The table below lists the Debye temperature and elastic constant C13 of 8 crystals of four elements, all calculated with LDA in Quantum ESPRESSO.

```
crystal     structure  elastic Debye temperature (K)  C13 (GPa)
MgCd2Te2Se       P3m1                         180.19       31.4
Be3CdSe3S         R3m                         361.44       48.4
AlGa2SbP2        P3m1                         362.91       38.5
BaGaO2F        P4/mmm                         511.99       88.3
BaScO2F        P4/mmm                         534.97       64.2
AlB3As2P2         R3m                         669.79       49.4
Y2Al3GaN6        P3m1                         689.06      100.7
CrWMo2N4        P-3m1                         742.22      236.9
```

The highest elastic constant C13 in the table belongs to CrWMo2N4, at 236.9 GPa, while MgCd2Te2Se has the lowest, at 31.4 GPa. As a rule, though not in every case, the crystals with a higher Debye temperature are also those with a higher elastic constant C13. A counterexample is AlB3As2P2, whose Debye temperature (669.79 K) is higher than that of BaGaO2F (511.99 K) but whose elastic constant C13 (49.4 GPa) is lower than the value for BaGaO2F (88.3 GPa).